The ionisation energy and band gap of films that contain tin

I ran PBE+rVV10L calculations in VASP 6.6.1 for 7 films that contain tin, and the table gives the ionisation energy and band gap that came out of them. All structures come from an earlier relaxation with PBE.

| crystal | crystal structure | film | ionisation energy (eV) | band gap (eV) |
|---|---|---|---|---|
| Ge2Sn3C(11-20) | P3m1 | 4.1 Å | 4.495 | 0.417 |
| SnPb4Te2Se3(11-20) | R3m | 8.9 Å | 4.739 | 0.927 |
| SnGeSiC(11-20) | P3m1 | 7.5 Å | 4.588 | 0.148 |
| TiSnS4(110) | Imma | 5.1 Å | 6.067 | 0.873 |
| SnS(010) | Pnma | 6.0 Å | 5.177 | 0.858 |
| SnO2(100) | Pbcn | 9.6 Å | 7.921 | 0.979 |
| HfSnO4(001) | P2/c | 10.6 Å | 5.960 | 2.119 |

The ionisation energy ranges from 4.495 eV for Ge2Sn3C(11-20) to 7.921 eV for SnO2(100). Crystals with a larger band gap mostly have a higher ionisation energy as well. The tendency does not hold for Ge2Sn3C(11-20) and SnGeSiC(11-20). The band gap of Ge2Sn3C(11-20) is 0.417 eV and that of SnGeSiC(11-20) is 0.148 eV, but the ionisation energy of Ge2Sn3C(11-20), 4.495 eV, is lower than the 4.588 eV of SnGeSiC(11-20).